This exercise uses 15 crystals of space group P-6 that contain nitrogen. Their formation energy, volume per atom and density come from calculations with PBE in VASP. Unlike the other values, the mean atomic mass follows directly from the formula.

```
crystal      mean atomic mass (u)  formation energy (eV/atom)  volume per atom (Å³)  density (g/cm³)
Hf3TaW2N6                   97.35                       -1.05                11.742             13.8
Hf3Ta2WN6                   97.10                       -1.20                11.905             13.5
HfTaN2                      96.86                       -1.32                12.078             13.3
Ta2NbN3                     82.80                       -1.18                11.558             11.9
ZrTa2N3                     82.52                       -1.33                12.133             11.3
TaMoN2                      76.23                       -0.63                11.261             11.2
Ta2Nb2WMoN6                 75.96                       -0.79                11.363             11.1
Ta2VN3                      75.81                       -1.07                10.852             11.6
ZrTa2Nb2WN6                 75.57                       -1.11                11.684             10.7
HfNbN2                      74.85                       -1.36                12.139             10.2
Ta3Nb2VN6                   71.97                       -1.13                11.215             10.7
TiTa2Nb2WN6                 71.96                       -1.10                11.226             10.6
TaNbVN3                     61.14                       -1.08                10.802              9.4
Ge3Sn3P6N2                  56.28                        0.10                23.437              4.0
Ge3Sn3P2N6                  51.43                        0.29                18.032              4.7
```

Of all the crystals, Ge3Sn3P6N2 has the largest volume per atom. It is 23.437 Å³. At the other end stands TaNbVN3, with 10.802 Å³. The density and the volume per atom show no clear relation in this table. We use one rule. Divide the mean atomic mass in u by the volume per atom in Å³. Then multiply by 1.6605. The result is the density in g/cm³. On average, the volume per atom is 11.485 Å³ for the crystals that contain tantalum, of which there are 12. It is 17.869 Å³ for the rest. A calculation like this does not show that a crystal can be made. Some of these crystals exist only on paper.